Below are 9 crystals that contain selenium with their density, transverse speed of sound and longitudinal speed of sound. The values come from calculations with PET-OMAD-S, run in UPET. The mean atomic mass is not a calculated result. It follows from the formula.

| crystal | structure | mean atomic mass (u) | density (g/cm³) | transverse speed of sound (km/s) | longitudinal speed of sound (km/s) |
|---|---|---|---|---|---|
| Li3PSe2S2 | P-42m | 34 | 2.741 | 2.0 | 4.1 |
| Mg3ZnSe4 | P-43m | 57 | 3.744 | 2.0 | 4.3 |
| Ca2WSeO8 | I-4 | 39 | 5.193 | 2.7 | 5.1 |
| MgIn4CdSe8 | F-43m | 88 | 5.600 | 1.4 | 3.6 |
| Zn3CdTe2Se2 | Cmm2 | 90 | 5.641 | 2.0 | 3.8 |
| La2YSe3 | Immm | 101 | 6.493 | 1.7 | 3.8 |
| Cd8Se5S3 | P2/m | 87 | 6.748 | 2.2 | 4.1 |
| GaAgTeSe | P3m1 | 96 | 7.229 | 1.3 | 3.4 |
| Pd4Te5Se3 | R3 | 108 | 8.144 | 1.7 | 3.8 |

Of these crystals, Ca2WSeO8 has the highest transverse speed of sound, at 2.7 km/s. GaAgTeSe has the lowest transverse speed of sound, at 1.3 km/s. Crystals with a higher longitudinal speed of sound mostly have a higher transverse speed of sound too. Compare Mg3ZnSe4 and Cd8Se5S3. The longitudinal speed of sound is higher for Mg3ZnSe4 (4.3 km/s) than for Cd8Se5S3 (4.1 km/s). The transverse speed of sound is lower for Mg3ZnSe4 (2.0 km/s) than for Cd8Se5S3 (2.2 km/s).